### Volume per atom, formation energy and density across crystals of three elements

The numbers in this table are calculated, not measured: volume per atom, formation energy and density for 12 crystals of three elements, from PBEsol runs in SIESTA. Mean atomic mass comes straight from the formula, not from the calculations.

```
crystal           structure  volume per atom (Å³)  mean atomic mass (u)  formation energy (eV/atom)  density (g/cm³)
SrZnAu5               I-4m2                 19.24                162.55                     −0.4183           14.029
La3Au4Sn4              Immm                 24.39                152.68                     −0.7518           10.393
LiTl2Bi             Heusler                 27.80                156.17                     −0.1577            9.329
ZrAu4S4               I-42m                 22.06                111.93                     −0.2735            8.426
MgOsO3                  R-3                 10.39                 52.51                     −1.7130            8.390
Pb3Se2S                Immm                 27.96                135.27                     −0.6310            8.034
SrGa2H2               P-3m1                 15.14                 45.82                     −0.5472            5.023
ZnNiS4               P2_1/c                 15.35                 42.05                     −0.5362            4.550
Al3Ga4As7               R3m                 23.14                 63.16                     −0.3822            4.534
MgNbO3     cubic perovskite                 12.48                 33.04                     −2.4336            4.396
Mg2SeS                 C2/c                 19.16                 39.91                     −1.4294            3.458
ScH2F                P4/mmm                 14.95                 16.49                     −1.5213            1.831
```

Of all crystals in the table, LiTl2Bi has the highest formation energy (−0.1577 eV/atom) and MgNbO3 the lowest formation energy (−2.4336 eV/atom). On the whole, crystals with a larger volume per atom also have a higher formation energy, though not every pair follows this.

Not every pair follows it. For Pb3Se2S the volume per atom is 27.96 Å³ and for ZrAu4S4 it is 22.06 Å³, but the formation energy of Pb3Se2S (−0.6310 eV/atom) is lower than that of ZrAu4S4 (−0.2735 eV/atom). A close match in volume per atom doesn't mean a close formation energy. Compare SrZnAu5 (19.24 Å³, −0.4183 eV/atom) with Mg2SeS (19.16 Å³, −1.4294 eV/atom). Splitting the table: the 3 crystals that contain magnesium average −1.8587 eV/atom in formation energy, the rest −0.5799 eV/atom.